For 13 point defects in crystals that contain barium, change in volume per atom and distance to the site's neighbours were computed with GPAW 26.7.0 at the PBEsol level and are collected below.

| crystal | crystal structure | defect | change in volume (%) | mean distance to neighbours (Å) |
|---|---|---|---|---|
| BaTeSe | Cc | 25% Cl | −3.704 | 2.778 |
| BaI2 | P-62m | S-doped, cell of 27 atoms | −2.060 | 3.132 |
| BaIF | P4/nmm | 25% S | −2.011 | 3.870 |
| Ba3Sc2S6 | I4/mmm | La-doped, cell of 33 atoms | −1.538 | 3.393 |
| BaAl4 | I4/mmm | K-doped, cell of 25 atoms | −0.542 | 3.529 |
| BaPt5 | P6/mmm | 10% Zn | −0.483 | 2.640 |
| K3BaSe2Cl | P4/mmm | S-doped, cell of 28 atoms | −0.201 | 3.083 |
| BaAl9Fe2 | P6/mmm | 16.7% Cu | 0.475 | 2.521 |
| BaCO3 | C2/m | 25% B | 1.267 | 1.366 |
| BaFe2PbO6 | P4/mmm | 8.33% F | 1.323 | 2.178 |
| BaGa4Se7 | Pc | Sb-doped, cell of 24 atoms | 1.755 | 2.615 |
| Ba2TiSnO6 | Fm-3m | Sb-doped, cell of 40 atoms | 2.362 | 2.038 |
| Ba2PbO4 | I4/mmm | 5% Cl | 5.287 | 2.562 |

Distances to the site's neighbours range from 1.366 Å for BaCO3 with 25% B to 3.870 Å for BaIF with 25% S. Crystals with a larger change in volume per atom tend to have a smaller distance to the site's neighbours. An exception is K-doped BaAl4, whose change in volume per atom of −0.542 % exceeds that of BaTeSe with 25% Cl (−3.704 %), yet whose distance to the site's neighbours (3.529 Å) is larger than that of BaTeSe with 25% Cl (2.778 Å). The 4 crystals that contain oxygen have a mean distance to the site's neighbours of 2.036 Å, the others 3.062 Å.